For 8 crystals of space group Amm2 that contain fluorine I calculated band gap and effective electron mass with PBEsol. The runs were done in Quantum ESPRESSO 7.5, and the results are in the table.

| crystal | band gap (eV) | electron mass (mₑ) |
|---|---|---|
| MgZnH3F | 1.3 | 0.369 |
| Mg3CdH5F3 | 2.6 | 0.483 |
| MgCdH3F | 1.6 | 0.389 |
| NaLiB2F8 | 8.1 | 0.670 |
| NbTlF8 | 1.7 | 0.481 |
| NaLiMg2F6 | 6.9 | 0.568 |
| Mg3CdH6F2 | 2.6 | 0.505 |
| Mg4H7F | 3.7 | 0.453 |

Band gap ranges from 1.3 eV for MgZnH3F to 8.1 eV for NaLiB2F8. There is a positive tendency between band gap and effective electron mass. Where the band gap is larger, the effective electron mass is mostly larger too.

Compare Mg4H7F with Mg3CdH5F3: band gap 3.7 eV against 2.6 eV, so Mg4H7F has the larger band gap. Its effective electron mass, 0.453 mₑ, is still smaller than the 0.483 mₑ of Mg3CdH5F3. 5 of the crystals contain hydrogen. Their mean band gap is 2.4 eV, compared with 5.6 eV for the rest. Expect the PBEsol band gaps to be smaller than experiment, as is usual for this method. Not all of these crystals are necessarily makeable. The calculations don't address that, and some exist only on paper.